# Results for crystals of three elements: maximum atomic spin moments

Here we turn to 13 crystals of three elements. Their maximum atomic spin moments, as listed in the table, come from calculations with PBE performed in Quantum ESPRESSO 7.5. Relaxation of the crystal structures had been carried out with PBEsol before the present calculations. As for the mean atomic mass, it follows from the formula alone and is not a product of the calculations.

```json
[
  {"crystal": "FeBiI (Pmn2_1)", "max. spin moment of an atom (μB)": 1.926, "mean atomic mass (u)": 130.6},
  {"crystal": "CoNiPt2 (I4/mmm)", "max. spin moment of an atom (μB)": 1.958, "mean atomic mass (u)": 126.9},
  {"crystal": "MnAlNi2 (P4/mmm)", "max. spin moment of an atom (μB)": 3.217, "mean atomic mass (u)": 49.8},
  {"crystal": "MnFe2Si (Heusler)", "max. spin moment of an atom (μB)": 2.398, "mean atomic mass (u)": 48.7},
  {"crystal": "Cs2RuCl6 (Fm-3m)", "max. spin moment of an atom (μB)": 1.230, "mean atomic mass (u)": 64.4},
  {"crystal": "FeCo3S8 (R-3)", "max. spin moment of an atom (μB)": 0.660, "mean atomic mass (u)": 40.8},
  {"crystal": "LaCoO3 (cubic perovskite)", "max. spin moment of an atom (μB)": 1.178, "mean atomic mass (u)": 49.2},
  {"crystal": "NbV3O8 (C2/m)", "max. spin moment of an atom (μB)": 1.040, "mean atomic mass (u)": 31.1},
  {"crystal": "VWO4 (Cmmm)", "max. spin moment of an atom (μB)": 0.989, "mean atomic mass (u)": 49.8},
  {"crystal": "Fe2PO5 (I4_1/amd)", "max. spin moment of an atom (μB)": 3.556, "mean atomic mass (u)": 27.8},
  {"crystal": "FeCuSi2 (Pmn2_1)", "max. spin moment of an atom (μB)": 1.004, "mean atomic mass (u)": 43.9},
  {"crystal": "Fe3PdN (Pm-3m)", "max. spin moment of an atom (μB)": 2.366, "mean atomic mass (u)": 57.6},
  {"crystal": "Co4Rh3Ru5 (C2)", "max. spin moment of an atom (μB)": 1.349, "mean atomic mass (u)": 87.5}
]
```

The maximum atomic spin moment gives little indication of the mean atomic mass here. Of the crystals listed, Fe2PO5 has the largest maximum atomic spin moment, at 3.556 μB, and FeCo3S8 the smallest, at 0.660 μB.